**Crystals that contain platinum: volume per atom, density of states near the Fermi level and Fermi velocity**

I calculated the volume per atom, density of states near the Fermi level and Fermi velocity of 18 crystals that contain platinum with PBE in VASP, and the table below lists the results. Unlike the other columns, the mean atomic mass needs no calculation, since the formula fixes it. Calculations like these do not show whether all of these crystals can be made, and some of them exist only on paper.

\begin{tabular}{lrrrr}
\hline
crystal & mean atomic mass (u) & volume per atom (Å³) & DOS within 0.2 eV of the Fermi level (states/eV per atom) & mean Fermi velocity (×10⁵ m/s) \\
\hline
PtGe (R-3m) & 133.9 & 22.436 & 0.467 & 3.012 \\
PdPtAsI (P3m1) & 125.8 & 21.625 & 0.608 & 3.482 \\
YNbZnPt (Pm) & 110.6 & 19.544 & 0.896 & 2.486 \\
Al2Pt (P4/mmm) & 83.0 & 17.823 & 0.425 & 8.146 \\
Al3Pt (P2/m) & 69.0 & 16.839 & 0.281 & 6.475 \\
Li2PtSb (F-43m) & 82.7 & 16.045 & 0.313 & 8.119 \\
Mg2PdPt (Heusler) & 87.5 & 16.003 & 0.372 & 7.667 \\
PtIr (CsCl type) & 193.7 & 15.386 & 1.574 & 3.361 \\
PtMo (Pmma) & 145.5 & 15.371 & 0.746 & 3.647 \\
Pt3Ir (P4/mmm) & 194.4 & 15.350 & 1.708 & 3.161 \\
Mn2PdPt (P4/mmm) & 102.8 & 15.218 & 0.530 & 5.888 \\
PtIr3 (P2/m) & 192.9 & 15.162 & 1.301 & 4.659 \\
PtIr3 (Cmmm) & 192.9 & 14.780 & 1.260 & 4.412 \\
MnFePt2 (Pmmm) & 125.2 & 14.501 & 0.835 & 3.550 \\
LiPt (WC type) & 101.0 & 13.920 & 0.314 & 8.582 \\
Al2NiPt (Pmmm) & 76.9 & 13.429 & 0.378 & 7.439 \\
VNiPt (Imm2) & 101.6 & 13.144 & 0.838 & 3.463 \\
CoNiPtRu (Pmmm) & 103.4 & 12.977 & 1.536 & 2.618 \\
\hline
\end{tabular}

The Fermi velocity ranges from 2.486 ×10⁵ m/s for YNbZnPt to 8.582 ×10⁵ m/s for LiPt. As a rule, a higher density of states near the Fermi level goes with a lower Fermi velocity in this table.

Compare PtIr3 (P2/m) with PtGe: the first has the higher density of states near the Fermi level (1.301 states/eV per atom against 0.467 states/eV per atom) and still the higher Fermi velocity (4.659 ×10⁵ m/s against 3.012 ×10⁵ m/s). Another case that does not fit is Al2Pt compared with Al3Pt. The density of states near the Fermi level of Al2Pt is higher (0.425 states/eV per atom for Al2Pt, 0.281 states/eV per atom for Al3Pt), while its Fermi velocity is higher (8.146 ×10⁵ m/s for Al2Pt, 6.475 ×10⁵ m/s for Al3Pt). The 3 crystals that contain aluminium have a mean Fermi velocity of 7.353 ×10⁵ m/s, the others one of 4.540 ×10⁵ m/s.